Crystals that contain silver compared by minimum optical phonon frequency, density and maximum zone-centre phonon frequency without LO shift

For 15 crystals that contain silver, the minimum optical phonon frequency, density and maximum zone-centre phonon frequency without LO shift given here were calculated with PBEsol, using SIESTA.

| crystal | min. optical phonon at Γ (cm⁻¹) | density (g/cm³) | max. phonon at Γ, no LO shift (cm⁻¹) |
|---|---|---|---|
| AgMo3 (Cu3Au type) | 157.9 | 10.65 | 246 |
| NiCu2Ag (I-4m2) | 146.7 | 9.79 | 263 |
| AgMo (Cmmm) | 131.9 | 10.66 | 220 |
| CdAg3 (Cu3Au type) | 114.9 | 10.39 | 176 |
| AgPd2Sn (P4/mmm) | 106.2 | 11.00 | 172 |
| Al2CoAg (P4/mmm) | 94.7 | 6.69 | 356 |
| AgRu (WC type) | 89.5 | 11.54 | 220 |
| AgSn (NiAs type) | 81.1 | 8.19 | 192 |
| Cu2AgSb (F-43m) | 79.6 | 9.07 | 142 |
| InAgO2 (R-3m) | 79.4 | 7.09 | 598 |
| ZnAg2SnS4 (I-42m) | 40.0 | 4.90 | 334 |
| CoAgO2 (P6_3/mmc) | 34.2 | 7.63 | 644 |
| CdAg2SiS4 (I-42m) | 29.1 | 4.61 | 506 |
| NaAg3I4 (P-43m) | 20.6 | 4.87 | 163 |
| AgAuI2 (P3m1) | 10.9 | 6.81 | 126 |

The highest density in the table belongs to AgRu (11.54 g/cm³), the lowest to CdAg2SiS4 (4.61 g/cm³). The density and the minimum optical phonon frequency tend to increase together: where the density is higher, the minimum optical phonon frequency is mostly higher too. An exception is AgRu compared with NiCu2Ag: its density is higher, 11.54 g/cm³ against 9.79 g/cm³, yet its minimum optical phonon frequency, 89.5 cm⁻¹, is lower than the 146.7 cm⁻¹ of NiCu2Ag.